This screening covered 13 crystals of space group R3 that contain oxygen. Their shear modulus, volume per atom and bulk modulus were computed with MACE-MPA-0 in MACE and are collected in the table. The mean atomic mass column needs no calculation, since it is fixed by the formula of each crystal.

```json
[
  {"crystal": "ZnCuGe2O6", "shear modulus (GPa)": 74.62, "mean atomic mass (u)": 37.02, "volume per atom (Å³)": 9.962, "bulk modulus (GPa)": 182.91},
  {"crystal": "Al4GaIn3O12", "shear modulus (GPa)": 93.05, "mean atomic mass (u)": 35.70, "volume per atom (Å³)": 10.280, "bulk modulus (GPa)": 178.99},
  {"crystal": "AlGa2InO6", "shear modulus (GPa)": 83.64, "mean atomic mass (u)": 37.72, "volume per atom (Å³)": 10.353, "bulk modulus (GPa)": 183.60},
  {"crystal": "Ti2MnZnO6", "shear modulus (GPa)": 57.13, "mean atomic mass (u)": 31.20, "volume per atom (Å³)": 11.068, "bulk modulus (GPa)": 174.90},
  {"crystal": "Zr2FeCuO6", "shear modulus (GPa)": 49.39, "mean atomic mass (u)": 39.78, "volume per atom (Å³)": 12.184, "bulk modulus (GPa)": 151.91},
  {"crystal": "AlRuBi2O6", "shear modulus (GPa)": 40.15, "mean atomic mass (u)": 64.20, "volume per atom (Å³)": 12.222, "bulk modulus (GPa)": 106.70},
  {"crystal": "AlFeBi2O6", "shear modulus (GPa)": 48.39, "mean atomic mass (u)": 59.68, "volume per atom (Å³)": 12.356, "bulk modulus (GPa)": 104.54},
  {"crystal": "CaMgSn2O6", "shear modulus (GPa)": 63.01, "mean atomic mass (u)": 39.78, "volume per atom (Å³)": 12.677, "bulk modulus (GPa)": 129.00},
  {"crystal": "Lu4Y2O9", "shear modulus (GPa)": 52.25, "mean atomic mass (u)": 68.11, "volume per atom (Å³)": 13.080, "bulk modulus (GPa)": 158.71},
  {"crystal": "ScGaBi2O6", "shear modulus (GPa)": 40.86, "mean atomic mass (u)": 62.86, "volume per atom (Å³)": 13.477, "bulk modulus (GPa)": 91.22},
  {"crystal": "Gd3GaO6", "shear modulus (GPa)": 47.05, "mean atomic mass (u)": 63.75, "volume per atom (Å³)": 13.925, "bulk modulus (GPa)": 126.74},
  {"crystal": "Ag6AsPO6", "shear modulus (GPa)": 16.53, "mean atomic mass (u)": 60.65, "volume per atom (Å³)": 14.380, "bulk modulus (GPa)": 67.59},
  {"crystal": "Zr4TeS3O4", "shear modulus (GPa)": 40.37, "mean atomic mass (u)": 54.39, "volume per atom (Å³)": 16.261, "bulk modulus (GPa)": 117.04}
]
```

Crystals with a higher bulk modulus tend to have a higher shear modulus as well, though not without exceptions. AlRuBi2O6 goes against the trend when set beside ScGaBi2O6. Its bulk modulus is higher, 106.70 GPa against 91.22 GPa, while its shear modulus is lower, 40.15 GPa against 40.86 GPa.